**Calculated values of outward shift of the neighbours, defect formation energy and maximum shift of a host atom for point defects in crystals that contain gallium**

Calculations with PET-OMAD-S in UPET supply the outward shift of the neighbours, defect formation energy and maximum shift of a host atom of 13 point defects in crystals that contain gallium, and the table collects the results.

| crystal | crystal structure | defect | mean outward shift of neighbours (Å) | defect formation energy (eV) | max. shift of a host atom (Å) |
|---|---|---|---|---|---|
| AlGaRu2 | P4/mmm | Al vacancy, cell of 31 atoms | 0.0 | 4.4 | 0.03 |
| Sc3GaIn4N8 | P3m1 | N vacancy (site 7 of 8), cell of 47 atoms | 0.1 | 3.8 | 0.06 |
| GaInAs2 | P-4m2 | Ga vacancy, cell of 31 atoms | -0.3 | 2.9 | 0.35 |
| AlGa2Sb2As | Imm2 | Ga vacancy (next to 2 As and 2 Sb), cell of 29 atoms | -0.3 | 2.2 | 0.52 |
| ScTaGa2Pt2 | Pmc2_1 | Pt vacancy (4-fold site), cell of 23 atoms | -0.5 | 2.2 | 0.81 |
| AlGa3P2N2 | P3m1 | N vacancy (next to 4 Ga), cell of 31 atoms | -0.1 | 2.1 | 0.49 |
| AlGa3Sb4 | P-43m | Al vacancy, cell of 31 atoms | -0.4 | 2.0 | 0.44 |
| TiZnGa2 | P4/mmm | Ti vacancy, cell of 31 atoms | -0.1 | 1.7 | 0.09 |
| AlGaAsN | P3m1 | N vacancy, cell of 35 atoms | -0.1 | 1.7 | 0.71 |
| GaP | R-3m | Ga-on-P antisite, +0.75% biaxial strain in the (0001) plane, cell of 28 atoms | 0.1 | 0.9 | 0.07 |
| Ga3Pt5 | Cmmm | Pt vacancy (next to 6 Ga and 6 Pt), cell of 31 atoms | -0.1 | 0.2 | 0.10 |
| AlGa2As2P | I-4m2 | As-on-P antisite, cell of 30 atoms | 0.1 | 0.2 | 0.07 |
| AlGa3In3Sb7 | R3m | In-on-Ga antisite (site 2 of 3), cell of 42 atoms | 0.1 | 0.1 | 0.16 |

Crystals with a larger outward shift of the neighbours tend to have a smaller maximum shift of a host atom, although this is a tendency rather than a strict rule. Compare the N vacancy in AlGaAsN with the Ga vacancy in GaInAs2: the N vacancy in AlGaAsN has the larger outward shift of the neighbours, -0.1 Å against -0.3 Å, while its maximum shift of a host atom of 0.71 Å is larger than the 0.35 Å of the Ga vacancy in GaInAs2. The Pt vacancy in ScTaGa2Pt2 stands out with a maximum shift of a host atom of 0.81 Å, the largest in the table, while the maximum shift of a host atom of the Al vacancy in AlGaRu2, at 0.03 Å, is the smallest.